Formation energy, density, bulk modulus and volume per atom of selected crystals of space group Pm-3m

Calculation setup: PBEsol, code VASP 6.6.1. The table gives formation energy, density, bulk modulus and volume per atom for 18 crystals of space group Pm-3m.

```
crystal   formation energy (eV/atom)  density (g/cm³)  bulk modulus (GPa)  volume per atom (Å³)
Rb4I3Cl                       -1.696             3.43               11.75                 45.88
GeSn3Te4                      -0.216             6.54               48.93                 29.82
La4P3Te                       -1.543             5.71               75.35                 28.21
Pb4TeS3                       -0.427             7.86               56.14                 27.78
CdPb3Se4                      -0.485             8.08               56.25                 26.98
Ca3TeC                        -0.569             3.54               48.57                 24.39
Y4O                           -1.161             5.32               66.46                 23.19
Al4Te3S                       -0.235             4.78               63.11                 22.70
Y3AlC                         -0.451             4.48               83.13                 22.64
Sc3SnN                        -1.307             5.18              117.75                 17.14
SrCa3O4                       -2.968             3.88              108.73                 14.54
NiRu3Si8                      -0.378             5.66              175.67                 14.35
Al8Pt7Ru                      -0.922            12.35              205.42                 14.13
In4C3N                         1.132             7.95              148.93                 13.29
Sc4SN3                        -1.834             4.16              175.38                 12.67
HfNb3C4                       -0.746             9.31              305.85                 11.26
Ta3VC4                        -0.603            12.65              337.04                 10.53
TiV3N4                        -1.384             6.15              332.35                  8.67
```

Of all entries, Rb4I3Cl has the largest volume per atom, at 45.88 Å³. TiV3N4 has the smallest, at 8.67 Å³. Volume per atom and bulk modulus run against each other here: a larger volume per atom mostly comes with a lower bulk modulus. La4P3Te goes against this: its volume per atom is larger than that of Ca3TeC (28.21 Å³ against 24.39 Å³), yet its bulk modulus is higher (75.35 GPa against 48.57 GPa). NiRu3Si8 and In4C3N are another exception: NiRu3Si8 has the larger volume per atom (14.35 Å³ against 13.29 Å³), yet its bulk modulus is higher (175.67 GPa against 148.93 GPa).